### Point defects in crystals that contain tellurium: substitution energy and maximum atomic spin moment

For 13 point defects in crystals that contain tellurium, the table gives the substitution energy and maximum atomic spin moment calculated with rVV10 in the unnamed plane-wave code.

| crystal | crystal structure | defect | substitution energy (eV) | max. spin moment of an atom (μB) |
|---|---|---|---|---|
| SiTe2 | CdI2 type | Mn-doped, cell of 27 atoms | -0.972 | 2.81 |
| NbMoTe4 | P-6m2 | Fe-doped, cell of 24 atoms | 1.205 | 1.79 |
| Ge2Sb2Te5 | P-3m1 | Cr-doped, cell of 36 atoms | 0.275 | 3.26 |
| TaMnTe2Se2 | P-6m2 | Pb-doped, cell of 24 atoms | 1.794 | 2.73 |
| ZrMo3Te8 | Pm | Fe-doped, cell of 24 atoms | 0.816 | 1.61 |
| WMoTe4 | Cm | Cr-doped, cell of 36 atoms | 0.041 | 1.04 |
| MoTe2 | P6_3/mmc | Fe-doped, cell of 24 atoms | 1.423 | 2.13 |
| W4Te3Se5 | Pm | Fe-doped, cell of 24 atoms | 1.416 | 2.03 |
| GeBi2Te4 | R-3m | Ti-doped, cell of 28 atoms | -0.443 | 0.87 |
| Sb2Te3 | R-3m | Cr-doped, cell of 35 atoms | 0.294 | 3.06 |
| WMoTe3S | P3m1 | Bi-doped, cell of 24 atoms | 3.171 | 0.10 |
| VMoTe3S | P3m1 | I-doped, cell of 24 atoms | -0.468 | 0.71 |
| ScInTe3 | Cmc2_1 | Mn-doped, cell of 30 atoms | 3.098 | 3.97 |

Maximum atomic spin moment ranges from 0.10 μB for Bi-doped WMoTe3S to 3.97 μB for Mn-doped ScInTe3. There is no clear link between maximum atomic spin moment and substitution energy among these crystals. Maximum atomic spin moment averages 1.23 μB among the 6 crystals that contain molybdenum and 2.68 μB among the others. For the defect energies, the defects are neutral and the reference for exchanged atoms is the pure elements.